The table below lists the elastic constant C11 and maximum zone-centre phonon frequency without LO shift of 19 crystals that contain oxygen, all calculated with MACE-MPA-0 in MACE 0.3.16.

| crystal | structure | C11 (GPa) | max. phonon at Γ, no LO shift (cm⁻¹) |
|---|---|---|---|
| FeNiO2 | P4/mmm | 291.4 | 429.04 |
| SrRuSO2 | P4/mmm | 173.8 | 447.22 |
| CdSnO3 | R3m | 128.3 | 523.80 |
| Mg3Cd5O8 | P3m1 | 121.8 | 558.23 |
| ScInBi2O6 | R3 | 164.0 | 575.63 |
| CuSnO3 | R32 | 211.1 | 581.52 |
| InCuGe2O6 | R3 | 285.5 | 602.64 |
| Y2AgO4 | I4/mmm | 320.2 | 663.71 |
| Ba3ZrHfO7 | I4mm | 232.2 | 679.86 |
| ScAl2Ga5O12 | R3 | 355.0 | 683.99 |
| ScAl3O6 | R3 | 392.9 | 704.03 |
| YNbGe2O8 | I-4 | 338.3 | 731.64 |
| LaYTi2O6 | Fm-3m | 366.1 | 741.97 |
| Ba3Nb2PbO9 | P-3m1 | 168.0 | 752.24 |
| Mg3ZnSi2O8 | R-3m | 295.9 | 773.99 |
| BaSrO4 | I422 | 108.1 | 803.89 |
| NaNbO3 | R3c | 179.6 | 883.99 |
| LuTaSi2O8 | I-4m2 | 388.6 | 1018.11 |
| HfSi3PbO9 | P-6c2 | 156.1 | 1051.04 |

For the crystals listed, the elastic constant C11 and the maximum zone-centre phonon frequency without LO shift appear to vary independently of each other. If the table is divided into the 3 crystals that contain silicon and the others, the mean maximum zone-centre phonon frequency without LO shift of the two groups is 947.71 cm⁻¹ and 647.71 cm⁻¹ respectively. A similar elastic constant C11 does not guarantee a similar maximum zone-centre phonon frequency without LO shift. For ScAl3O6 the two values are 392.9 GPa and 704.03 cm⁻¹, and for LuTaSi2O8 they are 388.6 GPa and 1018.11 cm⁻¹. The values of maximum zone-centre phonon frequency without LO shift span the interval between FeNiO2, at 429.04 cm⁻¹, and HfSi3PbO9, at 1051.04 cm⁻¹.